### Crystals that contain aluminium: density, volume per atom and formation energy

For 9 crystals that contain aluminium the calculated density, volume per atom and formation energy are given below. The calculations used PBEsol and were run in VASP.

| crystal | structure | density (g/cm³) | volume per atom (Å³) | formation energy (eV/atom) |
|---|---|---|---|---|
| AlGaIn4N6 | Pm | 6.4 | 13.9 | −0.28 |
| Al2Ga | P-3m1 | 4.1 | 16.6 | 0.01 |
| ZrTiAl6 | P4/nmm | 3.8 | 16.3 | −0.46 |
| Al3NiCuPt | P4mm | 8.5 | 13.0 | −0.62 |
| AlGa5P6 | Cm | 3.9 | 20.1 | −0.43 |
| Sc2Al3Ga | R-3m | 3.8 | 17.5 | −0.53 |
| Al3Ga2As4N | I-4m2 | 4.5 | 19.5 | −0.40 |
| Cr2AlGaO6 | R3 | 5.2 | 9.4 | −2.24 |
| Al7Co4NiPt2 | Pm | 8.5 | 12.3 | −0.71 |

There is a tendency for the density to go down as the volume per atom goes up, with some exceptions. The tendency does not hold for Al3Ga2As4N and ZrTiAl6. Although Al3Ga2As4N has the larger volume per atom, 19.5 Å³ compared with 16.3 Å³, its density of 4.5 g/cm³ is higher than the 3.8 g/cm³ of ZrTiAl6. Al3Ga2As4N has the larger volume per atom, yet it is denser than ZrTiAl6. The mean atomic mass settles this: 53.41 u for Al3Ga2As4N against 37.62 u for ZrTiAl6. Because density is mass per atom over volume per atom, the heavier atoms are the whole reason. AlGa5P6 has the largest volume per atom here, at 20.1 Å³, and Cr2AlGaO6 the smallest, at 9.4 Å³.